The table below lists the formation energy, density and mean nearest-neighbour distance of 6 crystals that contain bismuth, all calculated with SevenNet-0 in SevenNet 0.13.0.

\begin{tabular}{lrrr}
\hline
crystal & formation energy (eV/atom) & density (g/cm³) & mean nearest-neighbour distance (Å) \\
\hline
Y2PdPtBi2 (R3m) & -0.99 & 9.701 & 2.91 \\
VAlBi (P3\_112) & 0.26 & 8.238 & 2.86 \\
Sn4Bi3SbO14 (R-3m) & -1.50 & 7.839 & 2.15 \\
SrLa3Bi2 (Immm) & -0.69 & 7.168 & 3.37 \\
BiPO4 (P2\_1/c) & -1.98 & 6.580 & 1.69 \\
BaNaSnBiO6 (F-43m) & -1.64 & 6.530 & 2.26 \\
\hline
\end{tabular}

Crystals with a higher formation energy mostly have a higher density as well. Not every pair follows this. Although VAlBi has a higher formation energy than Y2PdPtBi2 (0.26 eV/atom against -0.99 eV/atom), its density is lower (8.238 g/cm³ against 9.701 g/cm³).

Splitting the table helps: the 3 crystals that contain oxygen average 6.983 g/cm³ in density, while the others average 8.369 g/cm³. In this set, no crystal has a density above that of Y2PdPtBi2 (9.701 g/cm³), and none has one below that of BaNaSnBiO6 (6.530 g/cm³).